The calculated elastic constant C11, lattice parameter a and Young's modulus of a set of crystals of space group P-4m2

Here are 12 crystals of space group P-4m2, each with its elastic constant C11, lattice parameter a and Young's modulus as calculated using r2SCAN+rVV10 in the unnamed code.

| crystal | C11 (GPa) | a (Å) | Young's modulus (GPa) |
|---|---|---|---|
| CdCoSe2 | 64 | 4.3686 | 34 |
| SiGe3 | 168 | 3.9545 | 143 |
| SiGeS4 | 173 | 3.4167 | 53 |
| GaAlN2 | 409 | 3.1335 | 303 |
| TiSiS4 | 129 | 3.4556 | 44 |
| ZnCoSe2 | 80 | 4.0362 | 41 |
| Ge3Pb | 101 | 4.2056 | 80 |
| Ge3Sn | 125 | 4.1543 | 104 |
| Li2MnCoP2 | 191 | 3.6724 | 134 |
| GaAlSb2 | 107 | 4.3390 | 84 |
| SiSnS4 | 143 | 3.5363 | 45 |
| GaAlAs2 | 147 | 4.0023 | 115 |

For Young's modulus, GaAlN2 sits at the upper end of the table with 303 GPa and CdCoSe2 at the lower end with 34 GPa. On the whole, crystals with a higher Young's modulus also have a higher elastic constant C11, though the rule is not strict. The comparison of Ge3Pb with TiSiS4 goes against the trend. With 80 GPa to 44 GPa, Ge3Pb has the higher Young's modulus, but with 101 GPa to 129 GPa, its elastic constant C11 is the lower of the two. Averaged over the 3 crystals that contain gallium, the Young's modulus is 167 GPa. For the others, it is 75 GPa.